### Crystals of space group P2_1/m that contain oxygen, computed density, lattice parameter b and lattice parameter a

This table holds calculated density, lattice parameter b and lattice parameter a for 10 crystals of space group P2_1/m that contain oxygen. The calculations used PBE as implemented in GPAW 26.7.0. The column of mean atomic mass comes from the chemical formula alone.

| crystal | density (g/cm³) | b (Å) | a (Å) | mean atomic mass (u) |
|---|---|---|---|---|
| BaCNClO | 3.541 | 4.5367 | 5.59 | 42.96 |
| RbHO | 3.088 | 4.2391 | 4.22 | 34.16 |
| ZrTiO4 | 5.059 | 3.4442 | 5.35 | 33.85 |
| WMoO6 | 5.394 | 5.3107 | 6.71 | 46.97 |
| HfSnO4 | 8.337 | 3.4853 | 6.04 | 60.20 |
| HfGeO4 | 7.374 | 3.6986 | 5.88 | 52.52 |
| ZrGeO4 | 5.260 | 3.7151 | 5.63 | 37.98 |
| MgSn2O3 | 4.551 | 3.9784 | 6.45 | 51.62 |
| LaLuO3 | 8.102 | 3.7742 | 5.93 | 72.38 |
| HfSiO4 | 6.755 | 3.6344 | 5.43 | 45.10 |

A higher mean atomic mass mostly goes with a larger lattice parameter a in this table. LaLuO3 has a higher mean atomic mass than WMoO6 (72.38 u against 46.97 u). Its lattice parameter a is nevertheless smaller: 5.93 Å against 6.71 Å.

The mean atomic mass of RbHO and of ZrTiO4 is almost equal, 34.16 u against 33.85 u. The lattice parameter a is not: 4.22 Å against 5.35 Å. The largest lattice parameter a belongs to WMoO6, at 6.71 Å. The smallest lattice parameter a belongs to RbHO, at 4.22 Å. Along HfSiO4 5.43 Å, HfGeO4 5.88 Å, HfSnO4 6.04 Å, one element moves down its group and the lattice parameter a grows each time.